**Maximum gap near the Fermi level and maximum atomic spin moment: calculated values for point defects in crystals that contain nitrogen**

This table gives calculated values of the maximum gap near the Fermi level and maximum atomic spin moment for 7 point defects in crystals that contain nitrogen, obtained with AM05 in SIESTA 5.4.2. Structural relaxation preceded the calculations and was done with PBE.

\begin{tabular}{lrrrr}
\hline
crystal & crystal structure & defect & max. gap near the Fermi level (eV) & max. spin moment of an atom (μB) \\
\hline
Ge5SnN8 & Pm & Ge vacancy (site 1 of 5), cell of 27 atoms & 0.64 & 0.96 \\
Si3N4 & I-43d & V-doped, cell of 28 atoms & 1.49 & 0.94 \\
SiGe5N8 & I-4 & Ge vacancy (site 1 of 2), cell of 27 atoms & 1.29 & 0.67 \\
Al5GaN6 & P31m & 5.56\% C & 3.03 & 0.50 \\
Li16Nb2N8O & R-3 & Li vacancy (next to 5 Li and 4 N), cell of 26 atoms & 3.33 & 0.23 \\
Sc3Al2N5 & R-3m & Sc vacancy (site 2 of 2), cell of 39 atoms & 0.72 & 0.20 \\
Ge3N4 & I-43d & N vacancy, cell of 27 atoms & 0.74 & 0.14 \\
\hline
\end{tabular}

Knowing the maximum atomic spin moment of a crystal in this table does not allow a useful estimate of its maximum gap near the Fermi level. Of the crystals listed, the Ge vacancy in Ge5SnN8 has the largest maximum atomic spin moment, 0.96 μB, and the N vacancy in Ge3N4 has the smallest, 0.14 μB.